## Maximum atomic spin moment and gap between filled and empty levels for a set of point defects in crystals that contain nitrogen

For this report I calculated the maximum atomic spin moment and gap between filled and empty levels of 7 point defects in crystals that contain nitrogen, using PBE+D3(BJ) in SIESTA, and the results are gathered in the table below. The geometries come from an earlier relaxation with r2SCAN.

\begin{tabular}{lrrrr}
\hline
crystal & crystal structure & defect & max. spin moment of an atom (μB) & gap between filled and empty levels (eV) \\
\hline
NaH2N & Fddd & N interstitial, cell of 33 atoms & 0.434 & 1.317 \\
SiGe2Sn3N8 & Imm2 & Sn vacancy (4-fold site), cell of 27 atoms & 0.507 & 0.000 \\
Al5InN6 & P31m & Zn-doped, cell of 36 atoms & 0.310 & 0.000 \\
LiNO3 & R-3c & N interstitial, cell of 31 atoms & 0.317 & 0.740 \\
Si5GeN8 & Pm & C-doped, cell of 42 atoms & 0.549 & 0.659 \\
Al2InN3 & Cm & far pair of C dopants, cell of 36 atoms & 0.439 & 0.032 \\
Si3Ge3N8 & R3 & N vacancy (next to 1 Ge and 2 Si), cell of 27 atoms & 0.375 & 0.361 \\
\hline
\end{tabular}

Although the maximum atomic spin moment of the N interstitial in NaH2N (0.434 μB) is very close to that of Al2InN3 (far pair of C dopants) (0.439 μB), the gap between filled and empty levels is quite different: 1.317 eV against 0.032 eV. Knowing the maximum atomic spin moment of a crystal in this table does not say much about its gap between filled and empty levels.